The table below gives the effective hole mass and refractive index of 17 crystals of two elements, which I calculated with r2SCAN in the unnamed code.

| crystal | hole mass (mₑ) | long-wavelength refractive index |
|---|---|---|
| ZrO2 (fluorite) | 0.71 | 2.31 |
| BaF2 (Pnma) | 2.38 | 1.57 |
| Lu2S3 (R-3c) | 0.55 | 2.41 |
| GaN (zinc blende) | 0.38 | 2.35 |
| SiO2 (P4_12_12) | 1.87 | 1.48 |
| CsCl (CsCl type) | 1.48 | 1.64 |
| CsF (rock salt) | 1.97 | 1.51 |
| TlCl (rock salt) | 0.48 | 2.01 |
| Ta2O5 (Cmmm) | 2.13 | 2.21 |
| Al2O3 (C2/m) | 4.05 | 1.72 |
| GaP (zinc blende) | 0.23 | 3.06 |
| SrO (rock salt) | 0.90 | 1.88 |
| CaS (rock salt) | 0.52 | 2.14 |
| BaO2 (I4/mmm) | 2.87 | 1.83 |
| Li2Se (antifluorite) | 0.61 | 2.00 |
| ZrO2 (Pnma) | 1.21 | 2.40 |
| La2O3 (Ia-3) | 1.77 | 2.00 |

Crystals with a larger effective hole mass mostly have a lower refractive index. The tendency does not hold for Ta2O5 and SrO. Although Ta2O5 has the larger effective hole mass, 2.13 mₑ compared with 0.90 mₑ, its refractive index of 2.21 is higher than the 1.88 of SrO.